The table below gives the transverse speed of sound, longitudinal speed of sound, elastic constant C33 and formation energy of 17 crystals that contain palladium. All values were calculated with PET-MAD-S 1.6 in UPET 0.3.1. These calculations say nothing about whether all of the crystals can be made, and several of them exist only on paper.

| crystal | structure | transverse speed of sound (km/s) | longitudinal speed of sound (km/s) | C33 (GPa) | formation energy (eV/atom) |
|---|---|---|---|---|---|
| K2PdF4 | P4/mmm | 1.986 | 3.559 | 41.56 | −2.4072 |
| CaPdBr6 | R-3 | 1.651 | 3.116 | 47.83 | −1.1186 |
| SrPd2GeAs | I4mm | 2.103 | 4.080 | 121.07 | −0.8088 |
| Al3Pd4Sn | R3 | 2.552 | 5.016 | 212.27 | −0.7749 |
| LaAl3Pd | I4mm | 2.619 | 4.854 | 117.12 | −0.7643 |
| Al3Pd4Pb | R3 | 2.238 | 4.511 | 191.96 | −0.6582 |
| InAuPd2Sn | P3m1 | 1.617 | 3.638 | 193.42 | −0.4089 |
| PdPtSbAs | P3m1 | 1.477 | 3.631 | 162.43 | −0.3602 |
| InPd5 | R32 | 1.864 | 4.228 | 233.88 | −0.3215 |
| Ag3Pd3Sn2 | R3m | 1.407 | 3.652 | 186.32 | −0.2625 |
| AuPdSnBi | P3m1 | 1.105 | 2.894 | 122.72 | −0.2190 |
| Pd2Pb3 | P-3m1 | 1.056 | 2.699 | 75.22 | −0.2059 |
| CuAuPdSn2 | P3m1 | 1.336 | 3.360 | 173.75 | −0.1646 |
| Cu3Au2PdSn6 | R3 | 1.628 | 3.527 | 153.96 | −0.1181 |
| Pd3Mo | I4/mmm | 2.580 | 5.006 | 258.76 | −0.0215 |
| Cu2PdH2 | I4/mmm | 2.036 | 4.556 | 234.37 | 0.0600 |
| PdSnH6 | R-3 | 1.997 | 3.520 | 61.96 | 0.2202 |

In most cases, the crystals with a higher transverse speed of sound are also those with a higher longitudinal speed of sound. The tendency does not hold for PdSnH6 and Ag3Pd3Sn2. With 1.997 km/s against 1.407 km/s, PdSnH6 has the higher transverse speed of sound, but with 3.520 km/s against 3.652 km/s, its longitudinal speed of sound is lower. We also find the tendency broken for CaPdBr6 relative to PdPtSbAs. Even though the transverse speed of sound of CaPdBr6 is higher (1.651 km/s, against 1.477 km/s for PdPtSbAs), the computed longitudinal speed of sound of CaPdBr6, 3.116 km/s, is lower than the 3.631 km/s obtained for PdPtSbAs.